Table of mean nearest-neighbour distance, band gap and formation energy for crystals of four elements

This section reports calculated values of the mean nearest-neighbour distance, band gap and formation energy for 19 crystals of four elements. All calculations were carried out in VASP at the TPSS level.

```json
[
  {"crystal": "Y2SiGeO7", "structure": "Cm", "mean nearest-neighbour distance (Å)": 1.7903, "band gap (eV)": 4.71, "formation energy (eV/atom)": -3.00},
  {"crystal": "Ba2HfTiO6", "structure": "Fm-3m", "mean nearest-neighbour distance (Å)": 2.1908, "band gap (eV)": 2.44, "formation energy (eV/atom)": -3.30},
  {"crystal": "Hf2TiPb3O9", "structure": "Pm", "mean nearest-neighbour distance (Å)": 2.0695, "band gap (eV)": 2.42, "formation energy (eV/atom)": -2.55},
  {"crystal": "Ba2TaAsO6", "structure": "Fm-3m", "mean nearest-neighbour distance (Å)": 2.2057, "band gap (eV)": 2.34, "formation energy (eV/atom)": -2.53},
  {"crystal": "CaTi2PbO6", "structure": "I-42m", "mean nearest-neighbour distance (Å)": 2.0812, "band gap (eV)": 1.89, "formation energy (eV/atom)": -2.78},
  {"crystal": "Zn2GeSn2O8", "structure": "C2/m", "mean nearest-neighbour distance (Å)": 1.9638, "band gap (eV)": 1.23, "formation energy (eV/atom)": -1.61},
  {"crystal": "Ba2ScTaO6", "structure": "P4/mmm", "mean nearest-neighbour distance (Å)": 2.1787, "band gap (eV)": 1.11, "formation energy (eV/atom)": -3.22},
  {"crystal": "Ba2TaInO6", "structure": "P4/mmm", "mean nearest-neighbour distance (Å)": 2.1919, "band gap (eV)": 0.72, "formation energy (eV/atom)": -2.69},
  {"crystal": "AlIn3B2N6", "structure": "P31m", "mean nearest-neighbour distance (Å)": 1.7674, "band gap (eV)": 0.65, "formation energy (eV/atom)": -0.06},
  {"crystal": "GaInAsP", "structure": "Pmm2", "mean nearest-neighbour distance (Å)": 2.4737, "band gap (eV)": 0.28, "formation energy (eV/atom)": -0.26},
  {"crystal": "AlInSbP", "structure": "P-4m2", "mean nearest-neighbour distance (Å)": 2.5618, "band gap (eV)": 0.25, "formation energy (eV/atom)": -0.18},
  {"crystal": "GaIn5Sb3As3", "structure": "Cm", "mean nearest-neighbour distance (Å)": 2.6647, "band gap (eV)": 0.00, "formation energy (eV/atom)": -0.13},
  {"crystal": "ZrHfSiGe", "structure": "Pm", "mean nearest-neighbour distance (Å)": 2.6132, "band gap (eV)": 0.00, "formation energy (eV/atom)": -0.87},
  {"crystal": "HfTiSiGe", "structure": "Pm", "mean nearest-neighbour distance (Å)": 2.6272, "band gap (eV)": 0.00, "formation energy (eV/atom)": -0.53},
  {"crystal": "AlGaIn4Sb6", "structure": "Cm", "mean nearest-neighbour distance (Å)": 2.7758, "band gap (eV)": 0.00, "formation energy (eV/atom)": -0.08},
  {"crystal": "Ba2LaTaO6", "structure": "P4/mmm", "mean nearest-neighbour distance (Å)": 2.2803, "band gap (eV)": 0.00, "formation energy (eV/atom)": -2.89},
  {"crystal": "LiGaCdPt", "structure": "F-43m", "mean nearest-neighbour distance (Å)": 2.7409, "band gap (eV)": 0.00, "formation energy (eV/atom)": -0.47},
  {"crystal": "Ba2AlOsSe6", "structure": "Fm-3m", "mean nearest-neighbour distance (Å)": 2.7158, "band gap (eV)": 0.00, "formation energy (eV/atom)": -0.85},
  {"crystal": "Al2In2BiAs3", "structure": "Pm", "mean nearest-neighbour distance (Å)": 2.5513, "band gap (eV)": 0.00, "formation energy (eV/atom)": -0.19}
]
```

- Crystals with a larger mean nearest-neighbour distance tend to have a smaller band gap, although the relation is not strict.
- A counterexample is provided by Ba2HfTiO6 and AlIn3B2N6. The former has the larger mean nearest-neighbour distance, 2.1908 Å as opposed to 1.7674 Å, but the larger band gap, 2.44 eV as opposed to 0.65 eV.
- The crystals Y2SiGeO7 and AlIn3B2N6 have nearly the same mean nearest-neighbour distance (1.7903 Å and 1.7674 Å) but clearly different values of band gap (4.71 eV and 0.65 eV).
- The largest mean nearest-neighbour distance in the table belongs to AlGaIn4Sb6 (2.7758 Å), whereas the smallest mean nearest-neighbour distance is found for AlIn3B2N6 (1.7674 Å).